For 12 point defects in crystals that contain niobium, the table gives the defect formation energy and density of states near the Fermi level as calculated with PBE in VASP 6.6.1.

| crystal | crystal structure | defect | defect formation energy (eV) | DOS within 0.4 eV of the Fermi level (states/eV per atom) |
|---|---|---|---|---|
| NbMo | Cmmm | Nb vacancy, cell of 31 atoms | 3.37 | 0.784 |
| NbWMo2 | Cmm2 | Mo vacancy (8-fold site), cell of 35 atoms | 3.48 | 0.643 |
| Nb2CN | Imm2 | Nb vacancy, cell of 31 atoms | 4.15 | 0.465 |
| NbReSi | P-62m | Si vacancy (9-fold site), cell of 26 atoms | 2.14 | 0.457 |
| Ta2NbVO8 | Cmm2 | O vacancy (site 2 of 4), cell of 23 atoms | 6.11 | 0.434 |
| TiNb2CN2 | I4mm | N vacancy (next to 2 Nb and 4 Ti), cell of 29 atoms | 2.00 | 0.407 |
| TaNbC | P3m1 | Nb-on-Ta antisite, cell of 27 atoms | 0.14 | 0.379 |
| NbW2CN2 | P3m1 | N vacancy (next to 6 W), cell of 23 atoms | 1.81 | 0.347 |
| TaNbAl6 | P4/mmm | Al vacancy (next to 8 Al and 4 Ta), cell of 31 atoms | 2.08 | 0.298 |
| Ta2NbN3 | P-6 | Ta vacancy (3-fold site), cell of 35 atoms | 4.46 | 0.222 |
| Ta2NbVN4 | Cm | V-on-Ta antisite (site 1 of 2), cell of 24 atoms | 0.14 | 0.138 |
| Ba2TiNbO6 | P4/mmm | Ba vacancy, cell of 29 atoms | 3.52 | 0.117 |

Knowing the density of states near the Fermi level of a crystal here says little about its defect formation energy.